The table covers 12 phosphorus-doped crystals. For each one it lists the gap between filled and empty levels and maximum atomic spin moment, as calculated in VASP 6.6.1 with PBEsol.

| crystal | crystal structure | defect | gap between filled and empty levels (eV) | max. spin moment of an atom (μB) |
|---|---|---|---|---|
| Al2O3 | R-3 | P-doped, cell of 40 atoms | 0.72 | 0.32 |
| KSrCO3F | P-6m2 | P-doped, cell of 42 atoms | 0.67 | 0.34 |
| NaAlH2CO5 | Imma | P-doped, cell of 40 atoms | 0.58 | 0.34 |
| Sr2MgB2S6 | C2/m | P-doped, cell of 33 atoms | 0.55 | 0.30 |
| TiZnO3 | R3c | P-doped, cell of 40 atoms | 0.43 | 0.30 |
| Na2MgSe2 | Ibam | P-doped, cell of 30 atoms | 0.21 | 0.29 |
| LaGaS2O | Pbcm | P-doped, cell of 40 atoms | 0.20 | 0.21 |
| V2Mn2O7 | C2/m | P-doped, cell of 33 atoms | 0.12 | 4.20 |
| Mg3SeS2 | P3m1 | P-doped, cell of 24 atoms | 0.00 | 0.29 |
| GaAgO2 | Pna2_1 | P-doped, cell of 32 atoms | 0.00 | 0.16 |
| ZrTi3O8 | P2 | P-doped, cell of 24 atoms | 0.00 | 0.23 |
| MgZnO2 | C2/m | P-doped, cell of 32 atoms | 0.00 | 0.20 |

On the whole, gap between filled and empty levels and maximum atomic spin moment move in the same direction here. Crystals with a larger gap between filled and empty levels mostly show a larger maximum atomic spin moment. The tendency does not hold everywhere. Take P-doped Sr2MgB2S6 and P-doped V2Mn2O7: P-doped Sr2MgB2S6 has the larger gap between filled and empty levels, 0.55 eV against 0.12 eV, but its maximum atomic spin moment of 0.30 μB is smaller than the 4.20 μB of P-doped V2Mn2O7. Another pair that goes against the trend is P-doped LaGaS2O and P-doped Mg3SeS2. The gap between filled and empty levels of P-doped LaGaS2O is larger, 0.20 eV versus 0.00 eV, but its maximum atomic spin moment of 0.21 μB is smaller than the 0.29 μB of P-doped Mg3SeS2.